Tantalum-doped crystals: calculated maximum atomic spin moment and substitution energy

The following table summarises the maximum atomic spin moment and substitution energy of 9 tantalum-doped crystals, each calculated with PBEsol as implemented in VASP.

| crystal | crystal structure | defect | max. spin moment of an atom (μB) | substitution energy (eV) |
|---|---|---|---|---|
| Nb3ReSe8 | – | Ta-doped, sheet, cell of 36 atoms | 0.00 | 0.113 |
| ZrCoNiSi2 | I-4m2 | Ta-doped, cell of 25 atoms | 0.31 | 1.629 |
| CdGeP2 | I-42d | Ta-doped, cell of 32 atoms | 0.44 | 0.676 |
| VO2 | P4_2/mnm | Ta-doped, +1.6% biaxial strain in the (001) plane, cell of 24 atoms | 1.21 | −1.649 |
| Li2WO4 | spinel | Ta-doped, cell of 28 atoms | 0.14 | 0.851 |
| Ni | fcc | Ta-doped, cell of 27 atoms | 0.56 | −1.138 |
| Co | hcp | Ta-doped, cell of 36 atoms | 1.63 | −0.203 |
| VFeRu2 | Heusler | Ta-doped, cell of 32 atoms | 2.94 | −0.110 |
| V3CrO8 | Cmmm | Ta-doped, cell of 24 atoms | 2.46 | −1.669 |

The maximum atomic spin moment ranges from 0.00 μB for Ta-doped Nb3ReSe8 to 2.94 μB for Ta-doped VFeRu2. Looking down the table, one sees that the substitution energy mostly runs opposite to the maximum atomic spin moment: crystals with a larger maximum atomic spin moment usually have a lower substitution energy. The trend does not hold for Ta-doped VFeRu2 and Ta-doped VO2. Although Ta-doped VFeRu2 has the larger maximum atomic spin moment of the two (2.94 μB against 1.21 μB), its substitution energy is higher than that of Ta-doped VO2 (−0.110 eV against −1.649 eV). We consider neutral defects only, and their energies are for atoms exchanged with the pure elements.